**Mean nearest-neighbour distance, work function and surface energy of films that contain iron**

This table covers 13 films that contain iron. For each crystal it gives the mean nearest-neighbour distance, work function and surface energy. The values come from calculations with r2SCAN in VASP.

```json
[
  {"crystal": "TiFe(110)", "crystal structure": "CsCl type", "film": "8.2 Å", "mean nearest-neighbour distance (Å)": 2.4779, "work function (eV)": 4.60, "surface energy (J/m²)": 2.946},
  {"crystal": "FeB2(100)", "crystal structure": "Pnma", "film": "7.2 Å", "mean nearest-neighbour distance (Å)": 1.7869, "work function (eV)": 5.21, "surface energy (J/m²)": 2.821},
  {"crystal": "FeCo3(111)", "crystal structure": "Cu3Au type", "film": "4.0 Å", "mean nearest-neighbour distance (Å)": 2.4061, "work function (eV)": 4.83, "surface energy (J/m²)": 2.399},
  {"crystal": "TaFeSb(110)", "crystal structure": "half-Heusler", "film": "10.4 Å", "mean nearest-neighbour distance (Å)": 2.4836, "work function (eV)": 4.14, "surface energy (J/m²)": 2.228},
  {"crystal": "MnFe(110)", "crystal structure": "CsCl type", "film": "5.9 Å", "mean nearest-neighbour distance (Å)": 2.4641, "work function (eV)": 4.48, "surface energy (J/m²)": 2.134},
  {"crystal": "NbFeSb(110)", "crystal structure": "half-Heusler", "film": "10.4 Å", "mean nearest-neighbour distance (Å)": 2.4706, "work function (eV)": 4.09, "surface energy (J/m²)": 2.119},
  {"crystal": "FeS2(100)", "crystal structure": "Pnnm", "film": "4.4 Å", "mean nearest-neighbour distance (Å)": 2.1189, "work function (eV)": 4.75, "surface energy (J/m²)": 2.058},
  {"crystal": "FeSi(001)", "crystal structure": "P2_13", "film": "11.1 Å", "mean nearest-neighbour distance (Å)": 2.2899, "work function (eV)": 4.34, "surface energy (J/m²)": 2.050},
  {"crystal": "Zr2Fe(101)", "crystal structure": "I4/mcm", "film": "10.4 Å", "mean nearest-neighbour distance (Å)": 2.5564, "work function (eV)": 3.77, "surface energy (J/m²)": 1.930},
  {"crystal": "Al3Fe2(001)", "crystal structure": "I4/mmm", "film": "14.2 Å", "mean nearest-neighbour distance (Å)": 2.4118, "work function (eV)": 3.28, "surface energy (J/m²)": 1.251},
  {"crystal": "LiFeO2(001)", "crystal structure": "I4_1/amd", "film": "8.1 Å", "mean nearest-neighbour distance (Å)": 2.0084, "work function (eV)": 4.50, "surface energy (J/m²)": 0.940},
  {"crystal": "GaFe(110)", "crystal structure": "CsCl type", "film": "10.2 Å", "mean nearest-neighbour distance (Å)": 2.5396, "work function (eV)": 4.66, "surface energy (J/m²)": 0.772},
  {"crystal": "FePdTe2(11-20)", "crystal structure": "P-3m1", "film": "8.0 Å", "mean nearest-neighbour distance (Å)": 2.6569, "work function (eV)": 4.86, "surface energy (J/m²)": 0.351}
]
```

No crystal in the table has a work function above that of FeB2(100), which is 5.21 eV. No crystal has one below that of Al3Fe2(001), which is 3.28 eV. The work function does not tell us much about the mean nearest-neighbour distance here.